Maximum shift of a host atom and outward shift of the neighbours across point defects in crystals that contain palladium

Below are maximum shift of a host atom and outward shift of the neighbours of 19 point defects in crystals that contain palladium. None of the values is measured. They were computed in the unnamed plane-wave code with r2SCAN.

```json
[
  {"crystal": "Y3Pd4", "crystal structure": "R-3", "defect": "Pd-on-Y antisite, cell of 28 atoms", "max. shift of a host atom (Å)": 0.4, "mean outward shift of neighbours (Å)": -0.125},
  {"crystal": "LuInPd", "crystal structure": "P-62m", "defect": "Pd-on-Lu antisite, cell of 27 atoms", "max. shift of a host atom (Å)": 0.4, "mean outward shift of neighbours (Å)": -0.079},
  {"crystal": "NbCuPd6", "crystal structure": "P4/mmm", "defect": "Pd vacancy (next to 4 Nb and 8 Pd), cell of 31 atoms", "max. shift of a host atom (Å)": 0.1, "mean outward shift of neighbours (Å)": -0.057},
  {"crystal": "LaGa3Pd2", "crystal structure": "P6/mmm", "defect": "Ga vacancy, cell of 35 atoms", "max. shift of a host atom (Å)": 0.1, "mean outward shift of neighbours (Å)": -0.054},
  {"crystal": "CuPd7", "crystal structure": "Fm-3m", "defect": "Pd vacancy (next to 2 Cu and 10 Pd), cell of 31 atoms", "max. shift of a host atom (Å)": 0.1, "mean outward shift of neighbours (Å)": -0.048},
  {"crystal": "Pd", "crystal structure": "fcc", "defect": "Pd vacancy, cell of 26 atoms", "max. shift of a host atom (Å)": 0.0, "mean outward shift of neighbours (Å)": -0.046},
  {"crystal": "Pd2Pt", "crystal structure": "P-3m1", "defect": "Pd vacancy (next to 6 Pd and 6 Pt), cell of 23 atoms", "max. shift of a host atom (Å)": 0.1, "mean outward shift of neighbours (Å)": -0.031},
  {"crystal": "Pd2Rh", "crystal structure": "CdI2 type", "defect": "Rh-on-Pd antisite, cell of 27 atoms", "max. shift of a host atom (Å)": 0.0, "mean outward shift of neighbours (Å)": -0.017},
  {"crystal": "Mg4Pd3", "crystal structure": "R-3", "defect": "Pd-on-Mg antisite (next to 7 Mg and 7 Pd), cell of 28 atoms", "max. shift of a host atom (Å)": 0.2, "mean outward shift of neighbours (Å)": -0.013},
  {"crystal": "PdPt", "crystal structure": "P4/mmm", "defect": "Pt-on-Pd antisite, cell of 32 atoms", "max. shift of a host atom (Å)": 0.0, "mean outward shift of neighbours (Å)": 0.002},
  {"crystal": "CoPdO2", "crystal structure": "R-3m", "defect": "Pd vacancy, cell of 27 atoms", "max. shift of a host atom (Å)": 0.0, "mean outward shift of neighbours (Å)": 0.007},
  {"crystal": "ZrPdAs", "crystal structure": "P-62m", "defect": "Pd-on-Zr antisite, cell of 27 atoms", "max. shift of a host atom (Å)": 0.1, "mean outward shift of neighbours (Å)": 0.010},
  {"crystal": "AuPd2Te6", "crystal structure": "P-31m", "defect": "Te vacancy, cell of 26 atoms", "max. shift of a host atom (Å)": 0.9, "mean outward shift of neighbours (Å)": 0.031},
  {"crystal": "LuPd3", "crystal structure": "Cu3Au type", "defect": "Lu-on-Pd antisite, cell of 32 atoms", "max. shift of a host atom (Å)": 0.2, "mean outward shift of neighbours (Å)": 0.046},
  {"crystal": "TiPd5Si", "crystal structure": "P4/mmm", "defect": "Ti-on-Si antisite, cell of 28 atoms", "max. shift of a host atom (Å)": 0.1, "mean outward shift of neighbours (Å)": 0.052},
  {"crystal": "YPdBi", "crystal structure": "half-Heusler", "defect": "Bi vacancy, cell of 23 atoms", "max. shift of a host atom (Å)": 0.1, "mean outward shift of neighbours (Å)": 0.078},
  {"crystal": "PdTe2", "crystal structure": "CdI2 type", "defect": "Te vacancy, cell of 26 atoms", "max. shift of a host atom (Å)": 0.2, "mean outward shift of neighbours (Å)": 0.113},
  {"crystal": "Li2PdO2", "crystal structure": "Immm", "defect": "Pd vacancy, cell of 44 atoms", "max. shift of a host atom (Å)": 0.3, "mean outward shift of neighbours (Å)": 0.147},
  {"crystal": "ThAl8Pd4", "crystal structure": "I4/mmm", "defect": "Th-on-Pd antisite, cell of 26 atoms", "max. shift of a host atom (Å)": 1.0, "mean outward shift of neighbours (Å)": 0.241}
]
```

In this set, the outward shift of the neighbours does not follow the maximum shift of a host atom in any clear way. At the top of the outward shift of the neighbours range is the Th-on-Pd antisite in ThAl8Pd4, with 0.241 Å. At the bottom is the Pd-on-Y antisite in Y3Pd4, with −0.125 Å.